**Calculated band gap and effective hole mass for crystals that contain tellurium**

The numbers below are calculated, not measured: band gap and effective hole mass for 6 crystals that contain tellurium, obtained with MGGAC in VASP. The crystal structures were relaxed beforehand with PBEsol, not with the method used for these values.

```
crystal,structure,band gap (eV),hole mass (mₑ)
Li3NbTe3Se,R3m,2.007,1.1
Mg2ZnPbTe4,Cm,1.726,0.6
Mg2ZnHgTe4,Cm,2.112,0.5
NbAg3Te3Se,R3m,1.215,0.5
NbCu3Te3Se,R3m,1.123,0.4
NbAu3Te3Se,R3m,1.166,0.3
```

The effective hole mass ranges from 0.3 mₑ for NbAu3Te3Se up to 1.1 mₑ for Li3NbTe3Se. Looking down the columns, crystals with a larger effective hole mass usually also show a larger band gap. For Mg2ZnPbTe4 and Mg2ZnHgTe4, the effective hole mass is 0.6 mₑ and 0.5 mₑ, and the band gap is 1.726 eV and 2.112 eV. Here the crystal with the larger effective hole mass has the smaller band gap, against the tendency. Along NbCu3Te3Se 0.4 mₑ, NbAg3Te3Se 0.5 mₑ, NbAu3Te3Se 0.3 mₑ, where only one element changes down a group, the effective hole mass is not monotonic.